Volume per atom, formation energy and density in a set of crystals of space group R3m

For 9 crystals of space group R3m, the volume per atom, formation energy and density were calculated with r2SCAN using VASP, and the results are collected in the table below. The mean atomic mass listed here requires no calculation beyond averaging the atomic masses in the formula.

| crystal | mean atomic mass (u) | volume per atom (Å³) | formation energy (eV/atom) | density (g/cm³) |
|---|---|---|---|---|
| Ta2Nb3V2C7 | 59 | 10.6 | -0.6447 | 9.254 |
| MnBiO3 | 62 | 12.6 | -1.6994 | 8.196 |
| Ga5SbAsP3 | 64 | 22.4 | -0.3950 | 4.739 |
| In4AsP2N | 76 | 23.7 | -0.1630 | 5.340 |
| Si2GeSn | 62 | 24.2 | 0.1281 | 4.248 |
| Al3In2Sb2As3 | 78 | 27.6 | -0.3645 | 4.689 |
| Ga2In3Sb2As3 | 95 | 28.8 | -0.2929 | 5.498 |
| Ga4InSb5 | 100 | 30.1 | -0.2135 | 5.528 |
| Cd3Hg2Te3Se2 | 128 | 32.8 | -0.4536 | 6.468 |

In terms of density, Ta2Nb3V2C7 (9.254 g/cm³) and Si2GeSn (4.248 g/cm³) mark the two ends of the range. The formation energy and the density broadly move in opposite directions: entries whose formation energy is higher mostly have a density that is lower. One departure from the trend involves Ga4InSb5 and Ga5SbAsP3. The formation energy is -0.2135 eV/atom for Ga4InSb5 and -0.3950 eV/atom for Ga5SbAsP3, whereas the density is 5.528 g/cm³ and 4.739 g/cm³ respectively, so the density of Ga4InSb5 is higher despite its higher formation energy. Likewise, In4AsP2N has a higher formation energy than Al3In2Sb2As3 (-0.1630 eV/atom and -0.3645 eV/atom respectively), whereas its density, at 5.340 g/cm³, is higher than that of Al3In2Sb2As3, at 4.689 g/cm³. The 4 crystals that contain arsenic have a mean density of 5.066 g/cm³, against 6.739 g/cm³ for the rest.

Whether every one of these crystals can actually be made is not something these calculations show. Some are known only on paper.